### Fermi velocity and density for a set of crystals that contain molybdenum

This table gives calculated Fermi velocity and density for 12 crystals that contain molybdenum. The method is SCAN, and the calculations were done in GPAW 26.7.0. Unlike the other columns, the mean atomic mass needs no calculation. The formula fixes it.

```
crystal           mean Fermi velocity (×10⁵ m/s)  density (g/cm³)  mean atomic mass (u)
FeMoP2 (P-3m1)                               3.3            6.826                 53.44
ScGa2Mo (Pmm2)                               3.4            6.873                 70.09
TiMoN2 (P-6m2)                               2.2            7.277                 42.96
MoP (WC type)                                6.6            7.351                 63.46
HfMoP2 (P-3m1)                               4.0            8.807                 84.10
CoMo2 (fluorite)                             3.3            9.063                 83.61
NbMo (Cmmm)                                  7.8            9.468                 94.43
ReMoP2 (P-3m1)                               5.6           10.129                 86.03
HfMoN2 (P-6m2)                               2.2           11.602                 75.61
WMo (Cmmm)                                   8.4           14.915                139.90
WMo (CsCl type)                              6.9           14.929                139.90
TaW2Mo (Pmmm)                                8.1           16.748                161.15
```

Where the Fermi velocity is higher, the mean atomic mass is mostly higher too. Not every crystal fits. MoP has the higher Fermi velocity (6.6 ×10⁵ m/s, against 3.3 ×10⁵ m/s for CoMo2) but the lower mean atomic mass (63.46 u, against 83.61 u).